## Transverse speed of sound and isotopically pure lattice thermal conductivity at 300 K computed for a set of crystals that contain phosphorus

This table gives computed transverse speed of sound and isotopically pure lattice thermal conductivity at 300 K for 8 crystals that contain phosphorus. The calculations used PBEsol as implemented in GPAW 26.7.0.

```
crystal  structure  transverse speed of sound (km/s)  lattice thermal conductivity at 300 K, single isotopes (W/(m K))
Al3BP4       P-43m                             4.816                                                              65.5
AlB3P4       P-43m                             6.046                                                              94.2
BPO4           I-4                             4.638                                                              49.3
CsCdP       P4/nmm                             1.754                                                               2.4
Sr2PCl        R-3m                             2.464                                                               2.1
CaCd2P2      P-3m1                             2.753                                                               3.6
KCdP        P4/nmm                             2.209                                                               2.7
AlInAsP       P3m1                             2.810                                                              31.4
```

At 6.046 km/s, AlB3P4 shows the highest transverse speed of sound of the set. CsCdP shows the lowest, with 1.754 km/s. In most cases, the crystals with a higher transverse speed of sound also have a higher isotopically pure lattice thermal conductivity at 300 K. The trend does not hold for Sr2PCl and CsCdP. Sr2PCl has a transverse speed of sound of 2.464 km/s, which is higher than the 1.754 km/s of CsCdP. Its isotopically pure lattice thermal conductivity at 300 K of 2.1 W/(m K) is still lower than the 2.4 W/(m K) of CsCdP. We separate the 3 crystals that contain boron from the rest. Their mean transverse speed of sound is 5.167 km/s, against 2.398 km/s for the others.